# Minimum direct gap and effective electron mass across crystals that contain aluminium

So what we're looking at is minimum direct gap and effective electron mass for 13 crystals that contain aluminium, all calculated with WC in FLEUR. Just so it's clear, the relaxation of the structures was done earlier, with PBEsol.

| crystal | structure | minimum direct gap (eV) | electron mass (mₑ) |
|---|---|---|---|
| Sc4AlInN6 | Cm | 1.34 | 0.39 |
| ZnAl2SnN4 | Pm | 0.78 | 0.17 |
| AlGa2SbP2 | I-4m2 | 0.45 | 0.10 |
| ScAl3O6 | R3 | 5.23 | 2.46 |
| Al2GaN3 | Immm | 2.81 | 0.38 |
| ScAlAs2 | P3m1 | 1.60 | 0.71 |
| Ba2TaAlO6 | Fm-3m | 3.67 | 0.84 |
| AlB2PN2 | I-4m2 | 1.13 | 0.34 |
| AlAuO3 | C2/c | 1.69 | 0.98 |
| InAlN2 | R3m | 0.82 | 0.13 |
| AlGaCu2O4 | P-3m1 | 2.11 | 0.55 |
| AlInO3 | R3m | 2.44 | 0.26 |
| AlH3 | R-3c | 2.57 | 0.32 |

Among these crystals, ScAl3O6 has the largest effective electron mass, 2.46 mₑ, while AlGa2SbP2 has the smallest, 0.10 mₑ. Now compare minimum direct gap with effective electron mass: crystals with a larger minimum direct gap mostly have a larger effective electron mass too. If you compare Al2GaN3 with AlAuO3, it goes against the trend. Al2GaN3 has the larger minimum direct gap (2.81 eV against 1.69 eV), and still its effective electron mass (0.38 mₑ) is smaller than that of AlAuO3 (0.98 mₑ).

Whether all of these crystals can be made is a separate question that calculations of this kind do not answer, since some exist only on paper.